Films with (001) faces that contain copper, with calculated surface energy and mean nearest-neighbour distance

VASP was used to calculate the surface energy and mean nearest-neighbour distance of 7 films with (001) faces that contain copper with PBEsol, and the results were entered in the table.

```
crystal       crystal structure    film  surface energy (J/m²)  mean nearest-neighbour distance (Å)
CuAuSn(001)              I4/mmm  19.2 Å                    0.8                               2.6949
Cu2AuSn(001)               Cmcm   8.8 Å                    0.9                               2.6791
Ga2Cu(001)               P4/mmm   5.8 Å                    1.0                               2.6155
CuAg(001)                  C2/m   4.3 Å                    1.3                               2.5556
Cu(001)                     fcc   7.1 Å                    1.8                               2.4905
TiCu2(001)                 Cmcm  10.9 Å                    1.8                               2.5420
Ni2Cu3(001)                Immm  12.4 Å                    2.0                               2.4520
```

Of the crystals listed, Ni2Cu3(001) had the highest surface energy, 2.0 J/m², and CuAuSn(001) had the lowest surface energy, 0.8 J/m². The crystals with the higher surface energy generally had the smaller mean nearest-neighbour distance.